For 10 crystals of space group Pmm2, the maximum zone-centre phonon frequency without LO shift and volume per atom were computed with PET-MAD-S 1.6, using UPET. The results are given in the table. Keep in mind that the mean atomic mass is taken from the formula and is not an outcome of the calculations.

```
crystal	mean atomic mass (u)	max. phonon at Γ, no LO shift (cm⁻¹)	volume per atom (Å³)
Hf2SiC	99	421.87	16.32
Zr3Nb3Ga2	86	213.80	19.01
BaLaAl2Ge2	79	360.98	25.83
Zn4PTe2Br	78	362.94	26.41
TaWMo4P6	78	421.06	14.67
GaIn2AuP4	78	339.33	23.09
Zr2HfTiSi4	65	375.14	17.33
AlGaPN	35	575.93	15.09
ScAl3N4	23	768.29	11.37
Al3BN4	18	923.98	9.22
```

The volume per atom and the maximum zone-centre phonon frequency without LO shift tend to move in opposite directions here: a larger volume per atom usually comes with a lower maximum zone-centre phonon frequency without LO shift. Compare Zn4PTe2Br with Zr3Nb3Ga2. Although Zn4PTe2Br has the larger volume per atom (26.41 Å³ versus 19.01 Å³), its maximum zone-centre phonon frequency without LO shift of 362.94 cm⁻¹ is higher than the 213.80 cm⁻¹ of Zr3Nb3Ga2. If we separate out the 3 crystals that contain nitrogen, their mean maximum zone-centre phonon frequency without LO shift comes to 756.07 cm⁻¹, against 356.45 cm⁻¹ for the rest. Al3BN4 has the highest maximum zone-centre phonon frequency without LO shift in the table (923.98 cm⁻¹), and Zr3Nb3Ga2 the lowest (213.80 cm⁻¹).